Calculated electron affinity, band gap and ionisation energy of films with (110) faces

For 9 films with (110) faces, the table gives electron affinity, band gap and ionisation energy. The values come from LDA calculations run in Quantum ESPRESSO 7.5. Before these calculations, all structures had been relaxed with PBE.

| crystal | crystal structure | film | electron affinity (eV) | band gap (eV) | ionisation energy (eV) |
|---|---|---|---|---|---|
| TaAlO4(110) | C2/m | 3.6 Å | 3.6 | 4.09 | 7.654 |
| CsI(110) | – | 11 Å, Cs at the surface | 2.1 | 3.27 | 5.369 |
| CdSe(110) | – | 9 Å, Se at the surface | 4.8 | 1.17 | 5.926 |
| InP(110) | zinc blende | 8.4 Å | 4.3 | 1.07 | 5.409 |
| AlB2P3(110) | Cmc2_1 | 10.3 Å | 4.4 | 0.99 | 5.355 |
| PbSe(110) | rock salt | 17.6 Å | 4.2 | 0.73 | 4.952 |
| LaH3(110) | Fm-3m | 11.8 Å | 2.2 | 0.67 | 2.891 |
| InN(110) | zinc blende | 5.4 Å | 5.0 | 0.54 | 5.503 |
| HfC(110) | zinc blende | 7.1 Å | 3.4 | 0.28 | 3.653 |

TaAlO4(110) and HfC(110) mark the two ends of the range in band gap, with 4.09 eV and 0.28 eV. As a rule, the entries with a larger band gap are also those with a higher ionisation energy. Compare AlB2P3(110) with InN(110). AlB2P3(110) has the larger band gap, 0.99 eV against 0.54 eV, and still its ionisation energy of 5.355 eV is lower than the 5.503 eV of InN(110).